Calculated lattice parameter a, lattice parameter b and density of crystals of space group Fddd that contain silicon

For 6 crystals of space group Fddd that contain silicon, the lattice parameter a, lattice parameter b and density given here were calculated with SevenNet-l3i5, using SevenNet. Unlike the other columns, the mean atomic mass comes from the formula alone and not from the calculations.

| crystal | a (Å) | b (Å) | mean atomic mass (u) | density (g/cm³) |
|---|---|---|---|---|
| SiO2 | 4.77 | 9.5152 | 20.0 | 2.37 |
| Cr2SiO4 | 5.77 | 9.8809 | 28.0 | 4.02 |
| TiSi2 | 4.81 | 8.2648 | 34.7 | 4.06 |
| VSi2 | 4.55 | 7.9578 | 35.7 | 4.65 |
| ZrSi2 | 5.24 | 8.4923 | 49.1 | 4.85 |
| HfSi2 | 5.07 | 8.4215 | 78.2 | 8.08 |

Of all entries, VSi2 has the smallest lattice parameter b at 7.9578 Å, and Cr2SiO4 the largest at 9.8809 Å. Crystals with a larger lattice parameter a mostly also have a larger lattice parameter b. For HfSi2 (lattice parameter a 5.07 Å, lattice parameter b 8.4215 Å) and SiO2 (lattice parameter a 4.77 Å, lattice parameter b 9.5152 Å), the tendency fails: the larger lattice parameter a belongs to HfSi2, yet its lattice parameter b is smaller. For TiSi2 8.2648 Å, ZrSi2 8.4923 Å, HfSi2 8.4215 Å, where a single element moves down its group, the lattice parameter b goes up at some steps and down at others.